### Calculated distance to the site's neighbours and change in volume per atom for bismuth-doped crystals

For 13 bismuth-doped crystals, the distance to the site's neighbours and change in volume per atom given here come from PET-OMat-S calculations run in UPET 0.3.1.

```json
[
  {"crystal": "BaLaAuSi3", "crystal structure": "Amm2", "defect": "Bi-doped, cell of 24 atoms", "mean distance to neighbours (Å)": 2.8245, "change in volume (%)": 3.675},
  {"crystal": "SnPb3TeSe3", "crystal structure": "Cm", "defect": "Bi-doped, cell of 32 atoms", "mean distance to neighbours (Å)": 3.1688, "change in volume (%)": 0.218},
  {"crystal": "Ta3CN2", "crystal structure": "Amm2", "defect": "Bi-doped, cell of 36 atoms", "mean distance to neighbours (Å)": 2.4042, "change in volume (%)": 3.031},
  {"crystal": "Hf3TiN2", "crystal structure": "Cc", "defect": "Bi-doped, cell of 36 atoms", "mean distance to neighbours (Å)": 2.5998, "change in volume (%)": 1.819},
  {"crystal": "BaPtSb", "crystal structure": "P-6m2", "defect": "Bi-doped, cell of 24 atoms", "mean distance to neighbours (Å)": 2.7723, "change in volume (%)": 0.867},
  {"crystal": "InN", "crystal structure": "wurtzite", "defect": "Bi-doped, cell of 36 atoms", "mean distance to neighbours (Å)": 2.3417, "change in volume (%)": 1.741},
  {"crystal": "ZrHfGe2O8", "crystal structure": "I-4", "defect": "Bi-doped, cell of 24 atoms", "mean distance to neighbours (Å)": 2.1409, "change in volume (%)": 5.859},
  {"crystal": "HfSn3O8", "crystal structure": "Cmmm", "defect": "Bi-doped, cell of 24 atoms", "mean distance to neighbours (Å)": 2.2330, "change in volume (%)": 3.094},
  {"crystal": "CdCu2SiTe4", "crystal structure": "I-42m", "defect": "Bi-doped, cell of 32 atoms", "mean distance to neighbours (Å)": 2.7160, "change in volume (%)": 0.504},
  {"crystal": "TiSiC2", "crystal structure": "R3m", "defect": "Bi-doped, cell of 28 atoms", "mean distance to neighbours (Å)": 2.2507, "change in volume (%)": 2.417},
  {"crystal": "Si3N4", "crystal structure": "I-43d", "defect": "Bi-doped, cell of 28 atoms", "mean distance to neighbours (Å)": 2.1755, "change in volume (%)": 6.182},
  {"crystal": "Ge3N4", "crystal structure": "I-43d", "defect": "Bi-doped, cell of 28 atoms", "mean distance to neighbours (Å)": 2.1949, "change in volume (%)": 4.706},
  {"crystal": "ZnGa2O4", "crystal structure": "spinel", "defect": "Bi-doped, cell of 28 atoms", "mean distance to neighbours (Å)": 2.2397, "change in volume (%)": 6.016}
]
```

Bi-doped Si3N4 has the largest change in volume per atom in the table (6.182 %), and Bi-doped SnPb3TeSe3 has the smallest change in volume per atom (0.218 %). A larger change in volume per atom generally goes with a smaller distance to the site's neighbours across these crystals.

The tendency does not hold for Bi-doped BaLaAuSi3 and Bi-doped InN. With a larger change in volume per atom (3.675 % against 1.741 %), Bi-doped BaLaAuSi3 still has a larger distance to the site's neighbours (2.8245 Å against 2.3417 Å). Averaged over the 3 crystals that contain oxygen, the change in volume per atom is 4.990 %, compared with 2.516 % for the rest.